Calculations with LDA in GPAW 26.7.0 provided the band gaps of 20 crystals of space group C2/m, which are summarized in the table below. A note on structures. These were relaxed with r2SCAN+D3(BJ) before the calculations here. The mean atomic mass is listed for reference. It was not computed. It is fixed by the formula.

| crystal | mean atomic mass (u) | band gap (eV) |
|---|---|---|
| O | 16 | 1.12 |
| TeH4C9N2 | 17 | 0.00 |
| YCl3 | 49 | 4.23 |
| ZrSnS4 | 56 | 0.00 |
| Hf2TiS6 | 66 | 0.36 |
| ReMoS4 | 68 | 0.00 |
| PtSn2S6 | 69 | 1.14 |
| YCI | 76 | 0.00 |
| SnSeS | 77 | 0.79 |
| TeCl | 82 | 0.54 |
| Hf2PtS6 | 83 | 1.03 |
| Sb2AsSe2 | 95 | 0.00 |
| HfSeS | 97 | 0.58 |
| TaSn3Se8 | 97 | 0.00 |
| Hf2TiSe6 | 98 | 0.00 |
| SiI3 | 102 | 2.48 |
| ZrHf2Se6 | 102 | 0.23 |
| TeBr | 104 | 0.47 |
| ZrHf2Te2Se4 | 113 | 0.00 |
| TeI | 127 | 0.50 |

Look at the band gap and mean atomic mass columns side by side. No clear trend appears in this set. Take the series TeCl 0.54 eV, TeBr 0.47 eV, TeI 0.50 eV. One element is swapped for the next one down its group. The band gap changes, but not in one direction. The band gap of O is 1.12 eV. That of PtSn2S6 is 1.14 eV, almost the same. The mean atomic mass values are 16 u and 69 u. These differ clearly.